Crystals of two elements compared by elastic constant C11, elastic constant C12 and mean nearest-neighbour distance

Below are elastic constant C11, elastic constant C12 and mean nearest-neighbour distance for 8 crystals of two elements. All numbers come from optB88-vdW calculations run in SIESTA.

<table>
<tr><th>crystal</th><th>C11 (GPa)</th><th>C12 (GPa)</th><th>mean nearest-neighbour distance (Å)</th></tr>
<tr><td>Na2O (Pn-3m)</td><td>25.77</td><td>32.89</td><td>2.1771</td></tr>
<tr><td>CdCl2 (R-3m)</td><td>53.45</td><td>21.28</td><td>2.6749</td></tr>
<tr><td>HgTe (wurtzite)</td><td>57.16</td><td>41.66</td><td>2.8724</td></tr>
<tr><td>CoCl2 (R-3m)</td><td>67.65</td><td>32.09</td><td>2.4437</td></tr>
<tr><td>SnO (P4/nmm)</td><td>85.03</td><td>76.91</td><td>2.2836</td></tr>
<tr><td>GaN (zinc blende)</td><td>233.16</td><td>123.89</td><td>1.9757</td></tr>
<tr><td>CdO (rock salt)</td><td>242.27</td><td>103.20</td><td>2.3803</td></tr>
<tr><td>ZnO (rock salt)</td><td>307.60</td><td>154.01</td><td>2.1506</td></tr>
</table>

- Between GaN (1.9757 Å) and HgTe (2.8724 Å) lies the whole spread of mean nearest-neighbour distance in this table.
- Crystals with a larger mean nearest-neighbour distance mostly have a lower elastic constant C12, though not in every case.
- HgTe and CoCl2 go against this: HgTe has the larger mean nearest-neighbour distance (2.8724 Å against 2.4437 Å), yet its elastic constant C12 is higher, 41.66 GPa against 32.09 GPa.
- Na2O and ZnO have nearly the same mean nearest-neighbour distance (2.1771 Å and 2.1506 Å) but clearly different elastic constants C12: 32.89 GPa and 154.01 GPa.